### Table of band gap, effective electron mass and effective hole mass for crystals of space group P3m1

We calculated the band gap, effective electron mass and effective hole mass of 9 crystals of space group P3m1 with WC in Quantum ESPRESSO 7.5. The table reports the results. Before these calculations, the structures were relaxed with PBE.

```
crystal,band gap (eV),electron mass (mₑ),hole mass (mₑ)
AlIn2AsP2,0.398,0.045,0.1
AlGa2AsP2,1.066,0.092,0.2
B2PN,0.315,0.411,0.3
AlInBN3,0.800,0.240,0.5
AlGaBN3,3.104,0.355,0.7
CdPbTe2,0.425,0.170,0.8
Y2Al3BN6,1.137,0.244,0.9
Sc2Al3BN6,2.180,0.685,1.4
LaScO3,3.450,1.007,1.9
```

Where the effective hole mass is larger, the band gap is usually larger too. One exception is CdPbTe2. Its effective hole mass of 0.8 mₑ exceeds the 0.2 mₑ of AlGa2AsP2, but its band gap (0.425 eV) is smaller than that of AlGa2AsP2 (1.066 eV). Of all crystals in the table, LaScO3 has the largest band gap, at 3.450 eV. The smallest band gap belongs to B2PN, at 0.315 eV. Averaged over the 3 crystals that contain phosphorus, the band gap is 0.593 eV. For the remaining crystals the mean is 1.849 eV.